Ionisation energy and electron affinity across sheets that contain tellurium

The table lists the ionisation energy and electron affinity of 7 sheets that contain tellurium. All values were calculated with LDA in SIESTA 5.4.2. Before the calculations, each structure was relaxed with PBE.

```
crystal        ionisation energy (eV)  electron affinity (eV)
Ga6Te2SeS3                       5.76                     4.1
Ga3TeS2                          5.74                     4.1
Ga3TeSeS                         5.73                     4.1
Ga6Te2Se3S                       5.70                     4.2
Ga3TeSe2                         5.67                     4.2
Bi2Sb2Te2SeS3                    5.63                     5.2
Bi2Sb2Te5Se                      5.43                     4.8
```

- Ga6Te2SeS3 has the highest ionisation energy in the table, at 5.76 eV. Bi2Sb2Te5Se has the lowest ionisation energy, at 5.43 eV.
- Ordering the crystals by rising ionisation energy puts them roughly in order of falling electron affinity.
- Bi2Sb2Te2SeS3 and Bi2Sb2Te5Se go against this. Bi2Sb2Te2SeS3 has the higher ionisation energy (5.63 eV against 5.43 eV), yet its electron affinity is larger (5.2 eV against 4.8 eV).